The table below lists the minimum direct gaps of 15 crystals of three elements, calculated with PBE+D3 in ABINIT. The crystal structures were relaxed beforehand with PBE. As a quantity determined by the formula, the mean atomic mass is not among the calculated results.

```json
[
  {"crystal": "CsP4F13 (I-4)", "mean atomic mass (u)": 28.0, "minimum direct gap (eV)": 4.752},
  {"crystal": "BaHCl (P4/nmm)", "mean atomic mass (u)": 57.9, "minimum direct gap (eV)": 3.469},
  {"crystal": "NaHO (Cmcm)", "mean atomic mass (u)": 13.3, "minimum direct gap (eV)": 2.859},
  {"crystal": "NaBeAs (half-Heusler)", "mean atomic mass (u)": 35.6, "minimum direct gap (eV)": 1.702},
  {"crystal": "NaBeAs (P6_3/mmc)", "mean atomic mass (u)": 35.6, "minimum direct gap (eV)": 1.337},
  {"crystal": "CeSO (half-Heusler)", "mean atomic mass (u)": 62.7, "minimum direct gap (eV)": 1.178},
  {"crystal": "Ga2CS (P3m1)", "mean atomic mass (u)": 45.9, "minimum direct gap (eV)": 0.998},
  {"crystal": "Al2InAs3 (Imm2)", "mean atomic mass (u)": 65.6, "minimum direct gap (eV)": 0.871},
  {"crystal": "CeTeO (half-Heusler)", "mean atomic mass (u)": 94.6, "minimum direct gap (eV)": 0.743},
  {"crystal": "ZnSiN2 (P3m1)", "mean atomic mass (u)": 30.4, "minimum direct gap (eV)": 0.645},
  {"crystal": "Ga3InN4 (P3m1)", "mean atomic mass (u)": 47.5, "minimum direct gap (eV)": 0.642},
  {"crystal": "ZnCdTe2 (P3m1)", "mean atomic mass (u)": 108.2, "minimum direct gap (eV)": 0.622},
  {"crystal": "ZnCd2Se3 (I-4m2)", "mean atomic mass (u)": 87.9, "minimum direct gap (eV)": 0.599},
  {"crystal": "Al2InSb3 (Imm2)", "mean atomic mass (u)": 89.0, "minimum direct gap (eV)": 0.584},
  {"crystal": "CdHgS2 (Pmn2_1)", "mean atomic mass (u)": 94.3, "minimum direct gap (eV)": 0.180}
]
```

In most cases, a crystal with a larger minimum direct gap than another has the lower mean atomic mass of the two. Against this tendency, the mean atomic mass of BaHCl is higher than that of ZnSiN2, 57.9 u as opposed to 30.4 u, even though BaHCl has the larger minimum direct gap of the two (3.469 eV as opposed to 0.645 eV). The 3 crystals that contain cadmium have a mean minimum direct gap of 0.467 eV, compared with 1.648 eV for the rest. The largest minimum direct gap belongs to CsP4F13 (4.752 eV), the smallest to CdHgS2 (0.180 eV).